**Calculated volume per atom, lattice parameter c and density of crystals with the hcp structure**

Calculations with PBEsol in VASP 6.6.1 provided the volume per atom, lattice parameter c and density of 16 crystals with the hcp structure, which are summarized in the table below.

```json
[
  {"crystal": "Cs", "volume per atom (Å³)": 108.496, "c (Å)": 8.7845, "density (g/cm³)": 2.0},
  {"crystal": "Ca", "volume per atom (Å³)": 40.776, "c (Å)": 6.3671, "density (g/cm³)": 1.6},
  {"crystal": "Na", "volume per atom (Å³)": 35.925, "c (Å)": 6.1646, "density (g/cm³)": 1.1},
  {"crystal": "Ce", "volume per atom (Å³)": 23.408, "c (Å)": 5.6740, "density (g/cm³)": 9.9},
  {"crystal": "Dy", "volume per atom (Å³)": 30.211, "c (Å)": 5.6609, "density (g/cm³)": 8.9},
  {"crystal": "Tl", "volume per atom (Å³)": 28.603, "c (Å)": 5.4216, "density (g/cm³)": 11.8},
  {"crystal": "Sn", "volume per atom (Å³)": 26.262, "c (Å)": 5.3328, "density (g/cm³)": 7.5},
  {"crystal": "Hg", "volume per atom (Å³)": 24.132, "c (Å)": 5.1825, "density (g/cm³)": 13.8},
  {"crystal": "Mg", "volume per atom (Å³)": 22.484, "c (Å)": 5.1713, "density (g/cm³)": 1.8},
  {"crystal": "W", "volume per atom (Å³)": 16.062, "c (Å)": 4.8932, "density (g/cm³)": 19.0},
  {"crystal": "Mo", "volume per atom (Å³)": 15.632, "c (Å)": 4.8324, "density (g/cm³)": 10.2},
  {"crystal": "Al", "volume per atom (Å³)": 16.281, "c (Å)": 4.7214, "density (g/cm³)": 2.8},
  {"crystal": "Pt", "volume per atom (Å³)": 15.107, "c (Å)": 4.6921, "density (g/cm³)": 21.4},
  {"crystal": "Pd", "volume per atom (Å³)": 14.601, "c (Å)": 4.5630, "density (g/cm³)": 12.1},
  {"crystal": "Cr", "volume per atom (Å³)": 11.457, "c (Å)": 4.3876, "density (g/cm³)": 7.5},
  {"crystal": "Fe", "volume per atom (Å³)": 9.794, "c (Å)": 3.8396, "density (g/cm³)": 9.5}
]
```

At the upper end of the lattice parameter c column stands Cs with 8.7845 Å. At the lower end stands Fe with 3.8396 Å. The volume per atom and the lattice parameter c tend to rise together: a larger volume per atom usually comes with a larger lattice parameter c. Not every pair follows the rule. For Tl the volume per atom is 28.603 Å³ and for Ce it is 23.408 Å³, yet the lattice parameter c of Tl (5.4216 Å) is smaller than that of Ce (5.6740 Å).